GPAW was used to calculate the isotopically pure lattice thermal conductivity at 300 K, elastic constant C44 and transverse speed of sound of 6 crystals of two elements with PBEsol, and the results were entered in the table. The mean atomic mass was not a calculated result. It followed directly from the chemical formula.

```
crystal  structure  lattice thermal conductivity at 300 K, single isotopes (W/(m K))  mean atomic mass (u)  C44 (GPa)  transverse speed of sound (km/s)
SrBr2     fluorite                                                              1.55                    82        6.6                              1.64
ZnS       wurtzite                                                             48.08                    49       28.4                              2.84
SnO2        rutile                                                             40.97                    50       90.9                              3.60
MgF2        rutile                                                             20.12                    21       52.0                              4.02
Si2Ge     I4_1/amd                                                             60.85                    43       70.0                              4.12
AlN       wurtzite                                                            308.39                    20      109.4                              6.03
```

The crystals with the higher mean atomic mass generally had the lower transverse speed of sound. An exception was SnO2: its mean atomic mass of 50 u was higher than the 49 u of ZnS, yet its transverse speed of sound, 3.60 km/s, was higher than that of ZnS, 2.84 km/s. Of the crystals listed, AlN had the highest transverse speed of sound, 6.03 km/s, and SrBr2 had the lowest transverse speed of sound, 1.64 km/s.